### Calculated band gaps for crystals that contain aluminium

We calculated the band gaps of 11 crystals that contain aluminium with r2SCAN in GPAW 26.7.0, and the table collects the results. The geometries come from an earlier relaxation with PBEsol. Only the mean atomic mass is taken from the formula. The other values are calculated.

| crystal | structure | band gap (eV) | mean atomic mass (u) |
|---|---|---|---|
| Al2GaInS6 | Pm | 1.91 | 43.1 |
| Al2Cu | P4/mmm | 0.00 | 39.2 |
| Y2AlGaN4 | Cm | 1.74 | 41.3 |
| Al4GaAsP4 | I-4 | 1.89 | 37.6 |
| TaAl6W | P4/mmm | 0.00 | 65.8 |
| GaAlN2 | Pmn2_1 | 3.59 | 31.2 |
| Al2Ga3InN6 | P3m1 | 1.26 | 38.5 |
| ScAl2GaN4 | P-42m | 3.58 | 28.1 |
| Al2GaN3 | I-4m2 | 3.89 | 27.6 |
| AlInAu2S4 | P222_1 | 1.01 | 83.0 |
| LuSc2AlO6 | P-6m2 | 4.02 | 38.8 |

With mean atomic masses of 39.2 u and 38.8 u, Al2Cu and LuSc2AlO6 are almost equal in this respect. Their band gaps, 0.00 eV and 4.02 eV, are not. The mean atomic mass and the band gap tend to move in opposite directions: a higher mean atomic mass usually means a smaller band gap.

The tendency does not hold for Al2GaInS6 and Al2Ga3InN6. Although Al2GaInS6 has the higher mean atomic mass, 43.1 u compared with 38.5 u, its band gap of 1.91 eV is larger than the 1.26 eV of Al2Ga3InN6. LuSc2AlO6 and ScAl2GaN4 also do not follow the rule. Judged by mean atomic mass, LuSc2AlO6 ranks above ScAl2GaN4 (38.8 u against 28.1 u), whereas its band gap is larger than that of ScAl2GaN4, at 4.02 eV compared with 3.58 eV. Of the crystals listed, 5 contain nitrogen. Their mean band gap is 2.81 eV, compared with 1.47 eV for the others.